# Crystals of space group Cm that contain tin: Debye temperature, density, longitudinal speed of sound and bulk modulus

The table below lists the Debye temperature, density, longitudinal speed of sound and bulk modulus of 10 crystals of space group Cm that contain tin, all calculated with PET-OMat-S in UPET.

| crystal | elastic Debye temperature (K) | density (g/cm³) | longitudinal speed of sound (km/s) | bulk modulus (GPa) |
|---|---|---|---|---|
| Si4Ge5Sn | 373.67 | 4.2 | 5.4 | 64 |
| Si2Ge7Sn3 | 293.08 | 4.9 | 4.5 | 52 |
| SiGe3Sn2 | 288.32 | 4.9 | 4.4 | 51 |
| Ni3Sn2Sb2 | 278.36 | 8.4 | 4.3 | 98 |
| Ni3Sn2BiSb | 248.95 | 9.3 | 3.9 | 91 |
| Ni3Sn2Bi2 | 223.41 | 10.0 | 3.6 | 85 |
| Ge2SnPbAs2P2 | 214.41 | 6.3 | 3.4 | 47 |
| GeSn6C | 190.19 | 5.6 | 3.4 | 42 |
| Ge3Sn2Te4Se | 178.83 | 5.9 | 2.9 | 29 |
| TiWSnTe6 | 133.48 | 7.1 | 2.1 | 16 |

On the whole, a higher Debye temperature goes with a higher longitudinal speed of sound in this table. Of the crystals in the table, 3 contain silicon. Their mean Debye temperature is 318.36 K, compared with 209.66 K for all the others. The Debye temperature ranges from 133.48 K for TiWSnTe6 up to 373.67 K for Si4Ge5Sn.